Band gap and mean nearest-neighbour distance across a set of single layers

The table below lists the band gap and mean nearest-neighbour distance of 16 single layers, all calculated with TPSS in VASP 6.6.1.

\begin{tabular}{lrr}
\hline
crystal & band gap (eV) & mean nearest-neighbour distance (Å) \\
\hline
Sb2Te3 & 0.759 & 3.044 \\
BiSbSe3 & 0.732 & 2.876 \\
NiI2 & 0.558 & 2.739 \\
Sb2S3 & 0.751 & 2.721 \\
GaInSe2 & 1.623 & 2.582 \\
NiBr2 & 1.096 & 2.547 \\
WMoTeSeS2 & 1.398 & 2.491 \\
GaInS2 & 2.035 & 2.453 \\
BaSnO2 & 0.000 & 2.362 \\
SnPbO2 & 2.586 & 2.271 \\
Si & 0.000 & 2.247 \\
MgSn5O6 & 2.909 & 2.145 \\
TiO2 & 2.787 & 1.980 \\
Al3BN4 & 3.134 & 1.623 \\
AlBN2 & 3.578 & 1.539 \\
AlB3N4 & 4.253 & 1.501 \\
\hline
\end{tabular}

The mean nearest-neighbour distance is nearly identical for SnPbO2 and Si, at 2.271 Å and 2.247 Å, but their band gap differs markedly, being 2.586 eV and 0.000 eV respectively. The mean nearest-neighbour distance and the band gap broadly move in opposite directions. Where the mean nearest-neighbour distance is larger, the band gap is usually smaller. A counterexample is provided by GaInSe2, whose mean nearest-neighbour distance of 2.582 Å is larger than the 2.247 Å of Si, while its band gap of 1.623 eV is larger than that of Si, which is 0.000 eV. Another such case concerns Sb2Te3 and BaSnO2. Of the two, Sb2Te3 has the larger mean nearest-neighbour distance, 3.044 Å as opposed to 2.362 Å. Even so, its band gap is larger, with 0.759 eV for Sb2Te3 and 0.000 eV for BaSnO2. The 3 crystals that contain boron have a mean band gap of 3.655 eV, while the mean for the remaining crystals is 1.326 eV.